Each row gives one of 12 films that contain calcium, with the electron affinity, band gap, mean nearest-neighbour distance and ionisation energy calculated with HSE06 in the unnamed plane-wave code.

| crystal | crystal structure | film | electron affinity (eV) | band gap (eV) | mean nearest-neighbour distance (Å) | ionisation energy (eV) |
|---|---|---|---|---|---|---|
| Ca2PtO4(100) | Pbam | 11.4 Å | 3.6 | 1.624 | 2.08 | 5.19 |
| CaCu2S2(11-20) | P-3m1 | 11.5 Å | 2.4 | 2.260 | 2.42 | 4.63 |
| Ca2SnO4(100) | Pbam | 14.3 Å | 3.5 | 3.069 | 2.13 | 6.56 |
| Ca2PN3(001) | Cmce | 5.6 Å | 1.5 | 3.142 | 1.86 | 4.65 |
| CaO2(010) | C2/c | 8.9 Å | 1.1 | 3.166 | 1.75 | 4.30 |
| SrCa4O5(010) | C2/m | 6.8 Å | 1.1 | 3.273 | 2.24 | 4.38 |
| Ca2SF2(11-20) | P-3m1 | 9.7 Å | 1.3 | 3.929 | 2.39 | 5.22 |
| CaSnO3(11-20) | R-3 | 11.0 Å | 3.3 | 3.967 | 2.07 | 7.28 |
| Ca2Ge3O8(110) | C2/m | 5.1 Å | 3.2 | 4.866 | 1.83 | 8.04 |
| CaMoO4(101) | I4_1/a | 9.5 Å | 1.9 | 5.381 | 1.85 | 7.24 |
| CaWO4(101) | I4_1/a | 14.2 Å | 1.4 | 5.919 | 1.88 | 7.27 |
| CaF2(311) | fluorite | 11.4 Å | 1.2 | 7.546 | 2.24 | 8.76 |

The mean nearest-neighbour distance ranges from 1.75 Å for CaO2(010) to 2.42 Å for CaCu2S2(11-20). Sorting the table by mean nearest-neighbour distance leaves the band gap without a clear pattern.